### Fermi velocity and density of states near the Fermi level in a set of crystals with the bcc structure

To get a feel for how such data can be read, we start from a table of 12 crystals with the bcc structure. Their Fermi velocity and density of states near the Fermi level were calculated with PBE in PySCF.

```
crystal	mean Fermi velocity (×10⁵ m/s)	DOS within 0.2 eV of the Fermi level (states/eV per atom)
Ni	2.71	1.6
Co	3.50	1.4
Ru	3.62	2.0
Fe	4.02	0.9
Nb	5.58	1.5
Ta	5.91	1.3
Pt	6.66	1.0
Mo	7.98	0.6
W	8.05	0.4
Ag	13.91	0.3
Sn	14.59	0.6
In	14.63	0.5
```

If we sort the table by Fermi velocity, In comes out on top with 14.63 ×10⁵ m/s, and Ni sits at the bottom with 2.71 ×10⁵ m/s. As a rule of thumb for this table, a higher density of states near the Fermi level mostly comes with a lower Fermi velocity, even if not every pair of crystals follows it. An exception can be found in Ta and Fe. With 1.3 states/eV per atom, Ta has a higher density of states near the Fermi level than Fe with 0.9 states/eV per atom, yet its Fermi velocity (5.91 ×10⁵ m/s) is higher than the Fermi velocity of Fe (4.02 ×10⁵ m/s). Likewise, Sn and W do not follow the pattern. With 0.6 states/eV per atom, Sn has the higher density of states near the Fermi level, compared with 0.4 states/eV per atom for W, and yet the Fermi velocity of Sn, which is 14.59 ×10⁵ m/s, is higher than that of W, which is 8.05 ×10⁵ m/s.